**Table of band gaps for crystals that contain oxygen**

For 16 crystals that contain oxygen, band gaps were computed with PW91, using GPAW, and are collected below. Structures were relaxed beforehand with PBEsol. Mean atomic mass comes from the chemical formula, not from the calculations. Expect the PW91 band gaps to be on the small side compared with measurement.

| crystal | structure | mean atomic mass (u) | band gap (eV) |
|---|---|---|---|
| In2TeO2 | I4/mmm | 77.8 | 0.000 |
| HfWO4 | P2_1 | 71.1 | 0.000 |
| HfO2 | Pca2_1 | 70.2 | 4.422 |
| Ba2SrHf3O9 | Cmmm | 69.4 | 3.669 |
| TiNbPb2O6 | P4/mmm | 65.1 | 0.000 |
| HfWO5 | Pmn2_1 | 63.2 | 0.799 |
| AlFeBi2O6 | Fm-3m | 59.7 | 0.000 |
| GaAgSO | P3m1 | 56.4 | 0.000 |
| ZrHfO4 | P-4m2 | 55.6 | 4.121 |
| SrLaGaO4 | I4mm | 51.5 | 3.371 |
| W2SiGeO8 | P3m1 | 49.7 | 0.000 |
| LaNbO4 | P-4m2 | 49.3 | 1.402 |
| LaYAl2O6 | P4/mmm | 37.8 | 3.203 |
| VO2 | Pnma | 27.6 | 0.000 |
| TiO2 | P3_121 | 26.6 | 3.290 |
| Si3GeO8 | P321 | 23.7 | 3.936 |

Across these crystals, mean atomic mass and band gap do not follow each other in any evident way. The 3 crystals that contain tungsten have a mean band gap of 0.266 eV, against 2.109 eV for the rest.